## Table of formation energy and minimum direct gap for crystals of space group I-4

Below you find the formation energy and minimum direct gap of 8 crystals of space group I-4. None of these values were measured. They were calculated with HSE06 in the unnamed plane-wave code. The mean atomic mass was not computed by the program. It is simply worked out from the formula.

\begin{tabular}{lrrr}
\hline
crystal & mean atomic mass (u) & formation energy (eV/atom) & minimum direct gap (eV) \\
\hline
LiAgB2S4 & 33 & -0.61 & 3.46 \\
AlGaS5 & 37 & -0.52 & 2.98 \\
GaAg2BS4 & 53 & -0.49 & 2.93 \\
AlGaSe5 & 70 & -0.54 & 2.48 \\
MgCdPb2N4 & 76 & 0.45 & 0.26 \\
HfZnCu2Se4 & 86 & -0.80 & 2.48 \\
NaGa2AgTe4 & 98 & -0.54 & 1.62 \\
AlGaTe5 & 105 & -0.36 & 2.06 \\
\hline
\end{tabular}

Let us start with the minimum direct gap. LiAgB2S4 has the largest minimum direct gap in the table, at 3.46 eV. MgCdPb2N4 has the smallest, at 0.26 eV. A pattern appears when we sort by mean atomic mass. As the mean atomic mass becomes higher, the minimum direct gap mostly becomes smaller. Some crystals may break the pattern. Take AlGaTe5 and MgCdPb2N4 as a counterexample. Their mean atomic mass values are 105 u and 76 u. Their minimum direct gap values are 2.06 eV and 0.26 eV. So AlGaTe5 has the higher mean atomic mass, but its minimum direct gap is larger. Take the 3 crystals that contain sulfur. Their minimum direct gap averages 3.12 eV. The other crystals average 1.78 eV.